## Crystals of space group R3m that contain nitrogen, calculated effective hole mass and effective electron mass

For 9 crystals of space group R3m that contain nitrogen, the effective hole mass and effective electron mass were calculated with r2SCAN+rVV10. The calculations were run in VASP, and the results are collected in the table. All structures had been relaxed beforehand, with PBEsol. The mean atomic mass column is obtained from the formula alone, not from the calculations.

```
crystal,hole mass (mₑ),electron mass (mₑ),mean atomic mass (u)
Y2ScInN4,0.44,0.396,49.2
Y2ScGaN4,0.65,0.326,43.6
InAlN2,0.41,0.159,42.5
Sc2AlIn2N5,0.58,0.452,41.7
Y2ScAlN4,0.43,0.273,38.2
Y2Sc2AlN5,0.42,0.264,36.5
Sc2AlGa2N5,0.68,0.406,32.6
Si2GeN4,0.85,0.367,26.4
TiSi2N4,0.97,0.847,22.9
```

- A tendency can be seen for the effective electron mass to be larger in crystals whose effective hole mass is larger.
- An exception is found for Si2GeN4 and Sc2AlIn2N5: the effective hole mass of Si2GeN4 is larger (0.85 mₑ against 0.58 mₑ), yet its effective electron mass is smaller (0.367 mₑ against 0.452 mₑ).
- Another exception is given by Y2ScGaN4 and Y2ScInN4. The larger effective hole mass is found for Y2ScGaN4 (0.65 mₑ against 0.44 mₑ), but its effective electron mass of 0.326 mₑ is smaller than the 0.396 mₑ of Y2ScInN4.
- Down the group, the effective electron mass is found to increase at each step (Y2ScAlN4 0.273 mₑ, Y2ScGaN4 0.326 mₑ, Y2ScInN4 0.396 mₑ).